Computed lattice parameter c, density, bulk modulus and shear modulus of crystals of space group C222_1 that contain oxygen

This memo covers 6 crystals of space group C222_1 that contain oxygen. For each one the table gives lattice parameter c, density, bulk modulus and shear modulus, as calculated with PBEsol in the unnamed code.

<table>
<tr><th>crystal</th><th>c (Å)</th><th>density (g/cm³)</th><th>bulk modulus (GPa)</th><th>shear modulus (GPa)</th></tr>
<tr><td>SnSiO4</td><td>7.4771</td><td>3.572</td><td>10.4</td><td>16</td></tr>
<tr><td>AlPO4</td><td>7.0907</td><td>2.218</td><td>11.4</td><td>28</td></tr>
<tr><td>GaPO4</td><td>6.9540</td><td>3.195</td><td>17.1</td><td>24</td></tr>
<tr><td>SiO2</td><td>8.3215</td><td>2.174</td><td>17.7</td><td>26</td></tr>
<tr><td>SiCO4</td><td>6.2272</td><td>2.836</td><td>53.9</td><td>64</td></tr>
<tr><td>NaLiAl2O4</td><td>6.6757</td><td>2.650</td><td>84.9</td><td>43</td></tr>
</table>

In most cases a higher shear modulus goes along with a smaller lattice parameter c. Compare AlPO4 with GaPO4: AlPO4 has the higher shear modulus, 28 GPa against 24 GPa, and still its lattice parameter c is larger, 7.0907 Å against 6.9540 Å. Of all the crystals listed, SiO2 has the largest lattice parameter c (8.3215 Å) and SiCO4 the smallest (6.2272 Å).